The values in the table were not taken from experiment but calculated with LDA in Quantum ESPRESSO: they gave the electron affinity, ionisation energy and band gap of 14 films that contain gallium. The structures used here had first been relaxed with a different method, PBEsol.

```json
[
  {"crystal": "Ga3SbAs2(10-10)", "crystal structure": "–", "film": "10 Å, Sb at the surface", "electron affinity (eV)": 4.18, "ionisation energy (eV)": 4.34, "band gap (eV)": 0.2},
  {"crystal": "GaAs(10-10)", "crystal structure": "–", "film": "10 Å, As at the surface", "electron affinity (eV)": 4.25, "ionisation energy (eV)": 5.13, "band gap (eV)": 0.9},
  {"crystal": "Al2Ga4Sb3As3(11-20)", "crystal structure": "–", "film": "8 Å, Sb at the surface", "electron affinity (eV)": 4.27, "ionisation energy (eV)": 4.70, "band gap (eV)": 0.4},
  {"crystal": "GaIn2As3(11-20)", "crystal structure": "P3m1", "film": "8.4 Å", "electron affinity (eV)": 4.27, "ionisation energy (eV)": 5.12, "band gap (eV)": 0.8},
  {"crystal": "GaIn4As4P(100)", "crystal structure": "I-4m2", "film": "8.4 Å", "electron affinity (eV)": 4.32, "ionisation energy (eV)": 5.10, "band gap (eV)": 0.8},
  {"crystal": "AlGa2As3(11-20)", "crystal structure": "–", "film": "8 Å, As at the surface", "electron affinity (eV)": 4.33, "ionisation energy (eV)": 5.31, "band gap (eV)": 1.0},
  {"crystal": "AlGa4As4P(100)", "crystal structure": "I-4m2", "film": "8.0 Å", "electron affinity (eV)": 4.34, "ionisation energy (eV)": 5.27, "band gap (eV)": 0.9},
  {"crystal": "Ga2O3(0001)", "crystal structure": "R-3c", "film": "6.7 Å", "electron affinity (eV)": 4.41, "ionisation energy (eV)": 7.51, "band gap (eV)": 3.1},
  {"crystal": "NaGaTe2(101)", "crystal structure": "I4/mcm", "film": "15.5 Å", "electron affinity (eV)": 4.46, "ionisation energy (eV)": 5.05, "band gap (eV)": 0.6},
  {"crystal": "GaBP2(11-20)", "crystal structure": "P3m1", "film": "7.0 Å", "electron affinity (eV)": 4.50, "ionisation energy (eV)": 5.36, "band gap (eV)": 0.9},
  {"crystal": "Al4GaP5(11-20)", "crystal structure": "R3m", "film": "7.7 Å", "electron affinity (eV)": 4.62, "ionisation energy (eV)": 5.85, "band gap (eV)": 1.2},
  {"crystal": "GaInN2(010)", "crystal structure": "Pmc2_1", "film": "17.5 Å", "electron affinity (eV)": 4.95, "ionisation energy (eV)": 5.49, "band gap (eV)": 0.5},
  {"crystal": "InGaZnO4(11-20)", "crystal structure": "R3m", "film": "8.3 Å", "electron affinity (eV)": 5.09, "ionisation energy (eV)": 6.46, "band gap (eV)": 1.4},
  {"crystal": "GaInO3(100)", "crystal structure": "C2/m", "film": "12.7 Å", "electron affinity (eV)": 5.30, "ionisation energy (eV)": 7.06, "band gap (eV)": 1.8}
]
```

The band gap was largest for Ga2O3(0001) and smallest for Ga3SbAs2(10-10), with values of 3.1 eV and 0.2 eV. Crystals with a larger band gap mostly had a higher ionisation energy as well, though the tendency was not strict. This did not hold for GaAs(10-10) and GaInN2(010). Although the band gap was larger for GaAs(10-10) (0.9 eV) than for GaInN2(010) (0.5 eV), the ionisation energy of GaAs(10-10) (5.13 eV) was lower than that of GaInN2(010) (5.49 eV). Taking only the 3 crystals that contain oxygen, we obtained a mean band gap of 2.1 eV, compared with 0.7 eV for all others.